# Shear modulus, transverse speed of sound and Poisson's ratio for crystals of 5 elements: calculated values

The table below gives the shear modulus, transverse speed of sound and Poisson's ratio of 10 crystals of 5 elements, as calculated with PBEsol in GPAW 26.7.0. The column with the mean atomic mass is given by the formula alone and is not a calculated result.

```
crystal        structure  shear modulus (GPa)  transverse speed of sound (km/s)  mean atomic mass (u)  Poisson's ratio
ZnCd3Te2SeS           Pm                   16                               1.7                 96.11             0.35
ZnCd3TeSe2S         Amm2                   17                               1.7                 90.03             0.35
Ga4Ag2As2Se3S         C2                   24                               2.1                 76.12             0.34
Mg2Ge2SbAs2P          C2                   23                               2.4                 62.06             0.32
ZnAlCdAgS4           I-4                   23                               2.3                 55.11             0.36
Ba2AlGaSi2H2          Cm                   41                               3.1                 53.69             0.19
ZnBeGaCuS4           I-4                   41                               3.2                 41.99             0.30
Be2SiGeAs2P2          P1                   61                               4.0                 41.32             0.21
K4Na4AsPCl2           Pm                    7                               1.9                 35.43             0.29
Ti2SiGeN4O2           P1                   40                               3.6                 28.45             0.30
```

Of all crystals listed, Be2SiGeAs2P2 has the highest shear modulus, at 61 GPa, and K4Na4AsPCl2 the lowest, at 7 GPa. A tendency can be seen for the transverse speed of sound to be higher where the shear modulus is higher. Against this tendency, ZnCd3TeSe2S has a higher shear modulus than K4Na4AsPCl2 (17 GPa against 7 GPa) and still a lower transverse speed of sound (1.7 km/s against 1.9 km/s). The mean shear modulus is 47 GPa among the 3 crystals that contain silicon and 22 GPa among the others.